This memo reports the minimum direct gap and effective hole mass of 7 sheets that contain tin. All values were calculated with LDA using GPAW. The geometries were taken from an earlier relaxation with rev-vdW-DF2.

| crystal | form | minimum direct gap (eV) | hole mass (mₑ) |
|---|---|---|---|
| Sn2TeSe | single layer | 0.47 | 0.10 |
| ZnSnTe2 | single layer | 1.10 | 0.18 |
| Sn4Te2SeS | single layer | 0.72 | 0.34 |
| GeSnSeS | 3 layers | 1.02 | 0.55 |
| ZnSnSeS | 2 layers | 1.36 | 1.75 |
| ZnSnS2 | single layer | 1.81 | 1.94 |
| Sn2SbS2I3 | single layer | 1.11 | 2.80 |

The largest effective hole mass in the table belongs to Sn2SbS2I3 (2.80 mₑ). The smallest belongs to Sn2TeSe (0.10 mₑ). In general, crystals with a larger effective hole mass also have a larger minimum direct gap, although the relation is not strict. One exception is Sn4Te2SeS, compared with ZnSnTe2. Although the effective hole mass of Sn4Te2SeS is larger (0.34 mₑ against 0.18 mₑ), its minimum direct gap (0.72 eV) is smaller than that of ZnSnTe2 (1.10 eV). Separating the 3 crystals that contain tellurium from the rest gives mean effective hole masses of 0.21 mₑ and 1.76 mₑ, respectively.